Calculated mean nearest-neighbour distance, density, density of states near the Fermi level and Fermi velocity for crystals that contain tin

The table lists the mean nearest-neighbour distance, density, density of states near the Fermi level and Fermi velocity of 9 crystals that contain tin, calculated with r2SCAN in GPAW.

| crystal | structure | mean nearest-neighbour distance (Å) | density (g/cm³) | DOS within 0.2 eV of the Fermi level (states/eV per atom) | mean Fermi velocity (×10⁵ m/s) |
|---|---|---|---|---|---|
| InCu2Sn | Cmmm | 2.8890 | 8.5 | 0.315 | 11.07 |
| SnP | rock salt | 2.7759 | 5.8 | 0.320 | 13.82 |
| Li2LaSn | Heusler | 3.0469 | 5.2 | 0.328 | 6.91 |
| Na2AuSn | F-43m | 3.0251 | 7.0 | 0.348 | 7.69 |
| Mg3Sn | Cu3Au type | 3.1485 | 3.6 | 0.375 | 9.62 |
| PtSnO2 | R-3m | 2.0829 | 9.8 | 0.438 | 4.22 |
| SnC | WC type | 2.4406 | 7.5 | 0.447 | 8.11 |
| ZnPt2Sn | F-43m | 2.7815 | 14.4 | 0.456 | 7.46 |
| SnSb | zinc blende | 2.9509 | 5.0 | 0.998 | 4.63 |

Crystals with a higher density tend to have a smaller mean nearest-neighbour distance. InCu2Sn runs against this trend: its density is higher than that of SnP (8.5 g/cm³ against 5.8 g/cm³), yet its mean nearest-neighbour distance, at 2.8890 Å, is larger than the 2.7759 Å of SnP. Of all entries, Mg3Sn has the largest mean nearest-neighbour distance, at 3.1485 Å, and PtSnO2 the smallest, at 2.0829 Å.